Calculated density, mean nearest-neighbour distance and lattice parameter b of crystals of space group Fmm2 that contain sulfur

The 11 crystals of space group Fmm2 that contain sulfur in the table are listed with their density, mean nearest-neighbour distance and lattice parameter b. These were obtained from calculations with HSE06 in the unnamed plane-wave code. The mean atomic mass requires no calculation beyond the formula.

| crystal | density (g/cm³) | mean nearest-neighbour distance (Å) | mean atomic mass (u) | b (Å) |
|---|---|---|---|---|
| MgCu2SiSe2S2 | 4.1 | 2.267 | 50.19 | 7.8758 |
| TiZnCu2Se2S2 | 4.6 | 2.330 | 57.80 | 7.8198 |
| CdCu2SiSe2S2 | 4.8 | 2.283 | 61.21 | 7.9673 |
| Ge2Se3S | 5.1 | 2.429 | 69.04 | 8.6111 |
| ZnAg2GeSe2S2 | 5.1 | 2.372 | 71.98 | 7.9198 |
| Cu2HgSiSe2S2 | 5.7 | 2.285 | 72.23 | 7.9788 |
| ZnCu2PbSe2S2 | 5.8 | 2.387 | 77.72 | 8.0088 |
| CdAg2GeSe2S2 | 5.2 | 2.395 | 77.86 | 8.2547 |
| Sn2Se3S | 5.6 | 2.563 | 84.40 | 8.9225 |
| Ag2HgGeSe2S2 | 5.9 | 2.400 | 88.88 | 8.2682 |
| Pb2Se3S | 7.2 | 2.580 | 113.90 | 9.0104 |

In the table, Pb2Se3S has the largest lattice parameter b, at 9.0104 Å, and TiZnCu2Se2S2 has the smallest lattice parameter b, at 7.8198 Å. The lattice parameter b and the mean nearest-neighbour distance tend to rise together. Compare CdCu2SiSe2S2 with TiZnCu2Se2S2: the lattice parameter b is 7.9673 Å and 7.8198 Å, so CdCu2SiSe2S2 has the larger lattice parameter b. The mean nearest-neighbour distance of CdCu2SiSe2S2 (2.283 Å) is nevertheless smaller than that of TiZnCu2Se2S2 (2.330 Å). Mean lattice parameter b: 7.9301 Å for the 5 crystals that contain copper, 8.4978 Å for the rest. Series with one element going down a group: Ge2Se3S 8.6111 Å, Sn2Se3S 8.9225 Å, Pb2Se3S 9.0104 Å. The lattice parameter b rises throughout.